**Volume per atom, elastic constant C12 and formation energy across a set of crystals that contain nickel**

For 18 crystals that contain nickel, the table gives the volume per atom, elastic constant C12 and formation energy obtained from PBEsol calculations in VASP.

| crystal | structure | volume per atom (Å³) | C12 (GPa) | formation energy (eV/atom) |
|---|---|---|---|---|
| NiRu2 | P-3m1 | 12.58 | 223.13 | 0.1513 |
| MnFeNi | P3m1 | 10.17 | 198.52 | 0.0140 |
| NiPtGe | P4/nmm | 13.42 | 183.04 | −0.4202 |
| Mn2GaNiN | P4/mmm | 10.54 | 179.02 | −0.3749 |
| Co2NiAg | P4/mmm | 11.97 | 177.64 | 0.3345 |
| NiP2O6 | P-31m | 8.43 | 174.58 | −1.8127 |
| MnCoNi6 | P4/mmm | 10.65 | 170.96 | −0.0328 |
| BeNiPt2 | P4/mmm | 12.17 | 168.55 | −0.3575 |
| MnAl2Ni3 | P4/mmm | 11.76 | 161.93 | −0.4448 |
| Al3InNi4 | Im-3m | 12.61 | 143.71 | −0.4837 |
| Ni3S2 | R32 | 12.86 | 135.43 | −0.4698 |
| Zn2Ni2SbAs | P4mm | 14.61 | 125.73 | −0.1410 |
| Al3Ni2 | P-3m1 | 13.49 | 93.70 | −0.6276 |
| ZrNiGe2 | P4/nmm | 15.79 | 84.90 | −0.6620 |
| Li2GaNi3 | R-3m | 12.64 | 67.80 | −0.1969 |
| Sr2NiCuAs2 | P-6m2 | 21.41 | 59.35 | −0.8001 |
| YbNiSb | half-Heusler | 20.46 | 35.00 | −0.6846 |
| Rb2NiO2 | I4/mmm | 22.10 | 20.11 | −1.1379 |

In general, a higher elastic constant C12 goes with a smaller volume per atom in this table. With an elastic constant C12 of 183.04 GPa, NiPtGe exceeds MnAl2Ni3 (161.93 GPa) in this respect, yet the volume per atom of NiPtGe, 13.42 Å³, is larger than that of MnAl2Ni3, 11.76 Å³. On average, the elastic constant C12 is 177.61 GPa for the 4 crystals that contain manganese and 120.91 GPa for the rest.

These results do not show whether each crystal can be made. Some are known only on paper.